Here we have 7 crystals of space group Cm that contain sulfur, and the table gives their band gaps as we calculate them with revTPSS in VASP. The geometry comes from another method: we relax each crystal structure with PBE+D3(BJ) before computing anything else. Unlike the other columns, the mean atomic mass follows from the formula rather than from the calculations.

| crystal | mean atomic mass (u) | band gap (eV) |
|---|---|---|
| Zr2Se3S | 75 | 0.193 |
| Bi4TeSe2S3 | 122 | 0.486 |
| Bi4TeSeS4 | 117 | 0.460 |
| ReMo3TeS7 | 69 | 0.000 |
| ReMo2S6 | 63 | 0.000 |
| LaNbS4 | 60 | 0.000 |
| Bi4TeSe3S2 | 126 | 0.280 |

We get a mean band gap of 0.409 eV for the 3 crystals that contain bismuth and 0.048 eV for all the others. When the mean atomic mass goes up, the band gap mostly goes up with it. Take Bi4TeSe3S2 and Bi4TeSe2S3. The mean atomic mass of Bi4TeSe3S2 is higher, 126 u against 122 u, but its band gap, 0.280 eV, is smaller than that of Bi4TeSe2S3, 0.486 eV.